Calculated band gap, electron affinity and ionisation energy for sheets that contain platinum

Below are calculated values of the band gap, electron affinity and ionisation energy for 9 sheets that contain platinum. The method throughout was PBE, run in GPAW 26.7.0.

```
crystal	band gap (eV)	electron affinity (eV)	ionisation energy (eV)
Pt2SnTe6	0.38	4.34	4.72
Zr2PtSnSe8	0.43	5.18	5.60
PtSnSe3S	0.82	4.69	5.50
ZrHfPt2Se8	0.89	4.62	5.51
HfPtS4	0.91	5.23	6.14
Pt3Se4S2	1.47	4.42	5.90
PtSn2S6	1.49	4.89	6.37
PtSn3S8	1.55	4.95	6.51
PtO2	1.66	5.30	6.96
```

Band gap runs from 0.38 eV for Pt2SnTe6 up to 1.66 eV for PtO2. There is a general tendency in the table for a higher ionisation energy to go with a larger band gap, although it does not hold for every pair. Zr2PtSnSe8 goes against this: its ionisation energy is higher than that of PtSnSe3S (5.60 eV against 5.50 eV), yet its band gap is smaller (0.43 eV against 0.82 eV).